# Calculated elastic constant C12, formation energy, shear modulus and elastic constant C44 of crystals that contain magnesium

We calculated the elastic constant C12, formation energy, shear modulus and elastic constant C44 of 10 crystals that contain magnesium. The method was PET-MAD-S 1.6, and the runs were done in UPET.

| crystal | structure | C12 (GPa) | formation energy (eV/atom) | shear modulus (GPa) | C44 (GPa) |
|---|---|---|---|---|---|
| MgSnN2 | P3m1 | 92 | −0.41 | 64.2 | 55.5 |
| MgZn2CdSe2S2 | P-42m | 50 | −1.05 | 23.9 | 32.9 |
| MgZn2BeS4 | R3m | 49 | −1.19 | 32.5 | 27.0 |
| CaLiMg2 | P4/mmm | 12 | −0.05 | 15.5 | 23.5 |
| MgHg4S5 | I-4m2 | 36 | −0.51 | 13.5 | 20.8 |
| MgBeSe2 | P6_3mc | 33 | −1.11 | 27.0 | 20.5 |
| MgZn3C4N8 | R-3m | 62 | −0.33 | 38.9 | 19.4 |
| Mg2Zn3HgTe6 | P3m1 | 28 | −0.68 | 16.9 | 13.9 |
| MgCd5Se3S3 | P3m1 | 46 | −0.92 | 15.9 | 13.6 |
| CsMg4AsN2 | P4/mmm | 13 | −0.58 | 26.8 | 7.3 |

For these crystals, the formation energy and the shear modulus show no clear link. CaLiMg2 has the highest formation energy here, −0.05 eV/atom. MgZn2BeS4 has the lowest, −1.19 eV/atom. Group the crystals. The 3 that contain selenium have a mean formation energy of −1.03 eV/atom. The remaining ones have a mean of −0.54 eV/atom.